We calculated the volume per atom and density of 14 crystals that contain oxygen. The method was PBE+D4, and the program was VASP. The results are in the table. The mean atomic mass came from the formula alone, not from the calculations.

| crystal | structure | volume per atom (Å³) | density (g/cm³) | mean atomic mass (u) |
|---|---|---|---|---|
| Li2O | antifluorite | 8.1 | 2.1 | 10.0 |
| CoO | R-3m | 9.3 | 6.7 | 37.5 |
| CoO | rock salt | 9.3 | 6.7 | 37.5 |
| Al2O3 | P-6m2 | 10.3 | 3.3 | 20.4 |
| BPO4 | I-4 | 10.6 | 2.8 | 17.6 |
| SnO2 | fluorite | 11.1 | 7.5 | 50.2 |
| NaLaMnMoO6 | Cm | 11.5 | 5.9 | 40.9 |
| ZnO | P4_2/mnm | 12.6 | 5.3 | 40.7 |
| SnO2 | R-3m | 12.8 | 6.5 | 50.2 |
| Cu2O | Pn-3m | 12.9 | 6.1 | 47.7 |
| KTaO3 | cubic perovskite | 12.9 | 6.9 | 53.6 |
| SiO2 | I4_122 | 14.8 | 2.2 | 20.0 |
| SnO | Pmn2_1 | 18.5 | 6.0 | 67.4 |
| Sr3SnO | Pm-3m | 27.1 | 4.9 | 79.5 |

Sr3SnO had the largest volume per atom in the table, 27.1 Å³. Li2O had the smallest, 8.1 Å³. We saw a tendency in the table. Where the volume per atom was larger, the mean atomic mass was mostly higher too.

Compare SiO2 with SnO2 (fluorite). The volume per atom of SiO2 was 14.8 Å³, that of SnO2 (fluorite) was 11.1 Å³. The mean atomic mass came to 20.0 u and 50.2 u. So the mean atomic mass of SiO2 was lower, against the tendency. The mean volume per atom was 17.4 Å³ for the 4 crystals that contain tin. It was 11.2 Å³ for all other crystals.